For 6 point defects in crystals that contain gold, we collect here the defect formation energy and maximum shift of a host atom as calculated with r2SCAN+D3(BJ) using the unnamed code.

```
crystal     crystal structure                                                                      defect  defect formation energy (eV)  max. shift of a host atom (Å)
AuSe                     C2/m                                  Au vacancy (2-fold site), cell of 23 atoms                          1.14                          1.032
Mg4Ag3Au                Im-3m                                         Mg-on-Au antisite, cell of 64 atoms                          1.18                          0.102
SrAuSi3                  I4mm  N interstitial, +0.75% biaxial strain in the (001) plane, cell of 26 atoms                         -0.31                          0.422
BaCaAu2Sb2              P-3m1                                                Au vacancy, cell of 23 atoms                          0.76                          0.150
Sc2Au2GeSn              P-4m2                                           Sn interstitial, cell of 25 atoms                          2.48                          2.606
K2AuBr4                P4/mmm                                                Au vacancy, cell of 27 atoms                          0.36                          0.380
```

Of all entries, the Sn interstitial in Sc2Au2GeSn shows the largest maximum shift of a host atom, 2.606 Å, and the Mg-on-Au antisite in Mg4Ag3Au the smallest, 0.102 Å. For these crystals, the maximum shift of a host atom and the defect formation energy appear to vary independently of each other.